## Log entry: band gap and maximum atomic spin moment of crystals that contain lanthanum

The numbers in this table are calculated, not measured: band gap and maximum atomic spin moment for 8 crystals that contain lanthanum, from r2SCAN runs in Quantum ESPRESSO. All geometries had been relaxed with PBEsol before this step. The mean atomic mass doesn't depend on the calculations at all. It follows from the formula.

```
crystal     structure  band gap (eV)  max. spin moment of an atom (μB)  mean atomic mass (u)
LaCrSi         P4/nmm            0.0                              2.78                    73
LaMnSi         P4/nmm            0.0                              3.26                    74
LaCo2P2        I4/mmm            0.0                              0.64                    64
LaMnPO         P4/nmm            0.0                              3.01                    60
Ba2LaRuO6         R-3            1.3                              1.65                    61
BaSrLaRuO6         R3            1.4                              1.66                    56
Sr2LaRuO6         R-3            1.4                              1.67                    51
La2AlFeO6         R-3            1.8                              3.89                    46
```

Mean atomic mass and maximum atomic spin moment look unrelated in this set, at least as far as we can tell from the table.